Calculated density, formation energy and volume per atom of 12 crystals of space group F-43m that contain platinum are collected in the table. All values were obtained with PBEsol in GPAW 26.7.0.

| crystal | density (g/cm³) | formation energy (eV/atom) | volume per atom (Å³) |
|---|---|---|---|
| CsRbPtI6 | 5.520 | -1.02 | 39.3 |
| RbTlPtI6 | 6.223 | -0.77 | 37.0 |
| Li2CdPt | 8.573 | -0.42 | 15.6 |
| LiMgPtSn | 8.663 | -0.68 | 16.5 |
| LiInPtSn | 10.165 | -0.47 | 17.8 |
| MgGaAgPt | 10.355 | -0.36 | 15.9 |
| NaInPtPb | 11.071 | -0.20 | 20.3 |
| AlCuAgPt | 11.293 | -0.31 | 14.5 |
| Mn2CuPt | 11.574 | 0.08 | 13.2 |
| ZrHfAlPt | 11.582 | -0.37 | 17.6 |
| Lu4CdPt | 11.717 | -0.59 | 23.8 |
| ZnNiAuPt | 15.411 | -0.17 | 13.9 |

The largest volume per atom in the set belongs to CsRbPtI6, at 39.3 Å³, while Mn2CuPt has the smallest volume per atom, at 13.2 Å³. Where the formation energy is higher, the volume per atom is usually smaller. The trend does not hold for NaInPtPb and Li2CdPt. Although the formation energy of NaInPtPb is higher (-0.20 eV/atom compared with -0.42 eV/atom), its volume per atom is larger, at 20.3 Å³ against 15.6 Å³.